Sheets that contain sulfur: electron affinity, minimum direct gap and ionisation energy

For 9 sheets that contain sulfur, the table gives the electron affinity, minimum direct gap and ionisation energy as rSCAN calculations in VASP yield them. We take the geometries from an earlier relaxation with PBE+D3(BJ).

```
crystal                           form  electron affinity (eV)  minimum direct gap (eV)  ionisation energy (eV)
Sn2Se3S                       2 layers                   5.361                     1.07                   6.349
ZrSnS4                    single layer                   6.334                     1.27                   6.917
Zr2Hf3S10                 single layer                   5.302                     1.46                   6.740
GaInSeS                   single layer                   4.405                     1.77                   6.171
MoS2             turned 180°, S over S                   4.281                     1.89                   5.922
ZrS2       parallel, S over a deeper S                   5.437                     1.95                   6.742
WS2                       single layer                   3.911                     2.03                   5.943
SnS2                      single layer                   5.259                     2.15                   7.135
GaS                       single layer                   3.761                     3.14                   6.625
```

As a rule, the crystals with the larger minimum direct gap show the smaller electron affinity. One exception involves ZrS2 and Zr2Hf3S10. Although ZrS2 has the larger minimum direct gap, with 1.95 eV against 1.46 eV, its electron affinity of 5.437 eV is larger than that of Zr2Hf3S10, 5.302 eV.